# Computed values of ionisation energy, band gap, electron affinity and mean nearest-neighbour distance for films that contain oxygen

The following table contains calculated ionisation energy, band gap, electron affinity and mean nearest-neighbour distance for 9 films that contain oxygen. The calculations used r2SCAN as implemented in the unnamed code.

```
crystal           crystal structure                   film  ionisation energy (eV)  band gap (eV)  electron affinity (eV)  mean nearest-neighbour distance (Å)
CsRbO2(100)                    Imm2                  6.3 Å                   2.000          1.126                    0.87                                 2.18
LaY3O6(11-20)                  P3m1                  3.7 Å                   4.659          3.325                    1.33                                 2.14
La2MgMnO6(11-20)                R-3                  5.5 Å                   5.848          1.578                    4.27                                 1.96
Li2Nb2SO5(10-11)                  –  9 Å, S at the surface                   7.259          2.836                    4.42                                 1.94
Cu2O(111)                     Pn-3m                  7.3 Å                   4.849          0.764                    4.09                                 1.83
TiO2(110)                      C2/m                 10.7 Å                   7.607          3.192                    4.41                                 1.82
SrO2(100)                      Cmcm                  5.2 Å                   4.183          2.997                    1.19                                 1.82
TaVO5(010)                   P2_1/m                  3.7 Å                   7.202          2.267                    4.94                                 1.75
SiGeO4(110)                  C222_1                  5.0 Å                   8.786          5.132                    3.65                                 1.65
```

The ionisation energy is highest for SiGeO4(110), at 8.786 eV, and lowest for CsRbO2(100), at 2.000 eV. Crystals with a larger electron affinity generally have a higher ionisation energy as well. TaVO5(010) departs from this tendency: its electron affinity is larger than that of SiGeO4(110) (4.94 eV against 3.65 eV), yet its ionisation energy is lower (7.202 eV against 8.786 eV).